**Minimum direct gap, electron affinity and mean nearest-neighbour distance of films with (100) faces**

Each row of the table is one of 13 films with (100) faces, and the columns give the minimum direct gap, electron affinity and mean nearest-neighbour distance. All values come from calculations with HSE06, run in the unnamed code.

| crystal | crystal structure | film | minimum direct gap (eV) | electron affinity (eV) | mean nearest-neighbour distance (Å) |
|---|---|---|---|---|---|
| CdHg2Se2S(100) | Cmc2_1 | 6.4 Å | 2.3 | 4.081 | 2.569 |
| Ag3PSe4(100) | Pmn2_1 | 15.7 Å | 1.9 | 3.978 | 2.367 |
| CdHgS2(100) | Pna2_1 | 3.6 Å | 2.3 | 3.778 | 2.456 |
| BiVO4(100) | I4_1/amd | 7.3 Å | 4.5 | 3.747 | 1.777 |
| GaAg2BS4(100) | I-4 | 8.2 Å | 2.7 | 3.725 | 2.094 |
| ScHfTaO6(100) | P4_2nm | 7.2 Å | 5.2 | 3.659 | 1.949 |
| Ga2O3(100) | Pbcn | 14.7 Å | 4.1 | 3.452 | 1.909 |
| MgZn2Hg2Te5(100) | I-4m2 | 4.5 Å | 2.2 | 3.319 | 2.657 |
| MgSn2Pb2Se5(100) | Imm2 | 8.3 Å | 1.6 | 3.233 | 2.714 |
| Mg2ZnSe2S(100) | Cmc2_1 | 6.2 Å | 3.5 | 2.896 | 2.448 |
| SrS3(100) | Aea2 | 16.9 Å | 2.2 | 2.859 | 2.297 |
| TeO2(100) | P2_12_12_1 | 4.3 Å | 4.8 | 2.014 | 1.877 |
| Sr2TiO4(100) | I4/mmm | 9.7 Å | 3.7 | 1.456 | 2.085 |

In most cases, a crystal whose minimum direct gap is larger has a mean nearest-neighbour distance that is smaller, although there are exceptions. CdHg2Se2S(100) and Ag3PSe4(100) go against this tendency. The minimum direct gap of CdHg2Se2S(100) (2.3 eV) is larger than that of Ag3PSe4(100) (1.9 eV), yet its mean nearest-neighbour distance (2.569 Å) is larger than the mean nearest-neighbour distance of Ag3PSe4(100) (2.367 Å). Of all crystals in the table, MgSn2Pb2Se5(100) has the largest mean nearest-neighbour distance (2.714 Å) and BiVO4(100) the smallest (1.777 Å).